Calculated gap between filled and empty levels and maximum atomic spin moment of point defects in crystals that contain nitrogen

Listed below are the gap between filled and empty levels and maximum atomic spin moment of 7 point defects in crystals that contain nitrogen. All values were calculated at the PBE+rVV10L level, with VASP used throughout. The crystal structures had been relaxed beforehand with PBEsol.

| crystal | crystal structure | defect | gap between filled and empty levels (eV) | max. spin moment of an atom (μB) |
|---|---|---|---|---|
| InAlN2 | Cm | In vacancy, +1% biaxial strain in the (10-10) plane, cell of 31 atoms | 0.13 | 0.436 |
| AlBN2 | Pmc2_1 | 12.5% Hg | 0.00 | 0.199 |
| GaAl3N4 | P-43m | N vacancy, cell of 31 atoms | 0.00 | 0.160 |
| SiGeN2O | P2_1 | 12.5% S | 0.22 | 0.283 |
| Hf3Ge3N8 | R3 | C-doped, cell of 28 atoms | 0.74 | 0.392 |
| AlN | wurtzite | 2.78% Pb, +1% biaxial strain in the (0001) plane | 0.12 | 0.158 |
| TiSi2Ge3N8 | Pm | C-doped, cell of 42 atoms | 0.60 | 0.312 |

The 3 crystals that contain germanium have a mean gap between filled and empty levels of 0.52 eV, while the mean for the others is 0.06 eV. A larger maximum atomic spin moment is, in most cases, accompanied by a larger gap between filled and empty levels. The In vacancy in InAlN2 goes against this: its maximum atomic spin moment is larger than that of C-doped TiSi2Ge3N8 (0.436 μB against 0.312 μB), yet its gap between filled and empty levels is smaller (0.13 eV against 0.60 eV).